For 10 crystals of four elements, effective electron mass, minimum direct gap, volume per atom and density were calculated with PBEsol using VASP. The results are listed below.

| crystal | structure | electron mass (mₑ) | minimum direct gap (eV) | volume per atom (Å³) | density (g/cm³) |
|---|---|---|---|---|---|
| Mg3Zn3Cd2O8 | Cm | 0.2 | 0.6 | 12.890 | 5.01 |
| Sr2Zr3SnO9 | P4/mmm | 0.9 | 2.9 | 14.114 | 5.58 |
| SrZrTeO2 | P4/mmm | 0.3 | 1.8 | 20.849 | 5.39 |
| Nb2B2SO7 | Cm | 1.8 | 1.2 | 9.998 | 4.86 |
| AlGaSbP | Pm | 0.1 | 0.4 | 24.231 | 4.27 |
| Ga2In3AsP4 | Imm2 | 0.1 | 0.5 | 23.704 | 4.78 |
| ZnCd2HgS4 | Pm | 0.1 | 0.7 | 23.483 | 5.47 |
| Ga3CuP2Se2 | P-4m2 | 0.1 | 0.4 | 20.790 | 4.92 |
| AlGa2As2P | I-4m2 | 0.1 | 1.3 | 21.866 | 4.40 |
| Y2Sc2Al3N7 | Cm | 0.4 | 1.4 | 11.401 | 4.65 |

Of all entries, AlGaSbP shows the largest volume per atom and Nb2B2SO7 the smallest: 24.231 Å³ against 9.998 Å³. Volume per atom and effective electron mass tend to move in opposite directions: where volume per atom is larger, effective electron mass is usually smaller. Sr2Zr3SnO9 and Mg3Zn3Cd2O8 run against this tendency. Sr2Zr3SnO9 has the larger volume per atom, 14.114 Å³ against 12.890 Å³, yet its effective electron mass is larger: 0.9 mₑ against 0.2 mₑ. The 4 entries that contain phosphorus have an average volume per atom of 22.648 Å³, compared with 15.456 Å³ for all other entries.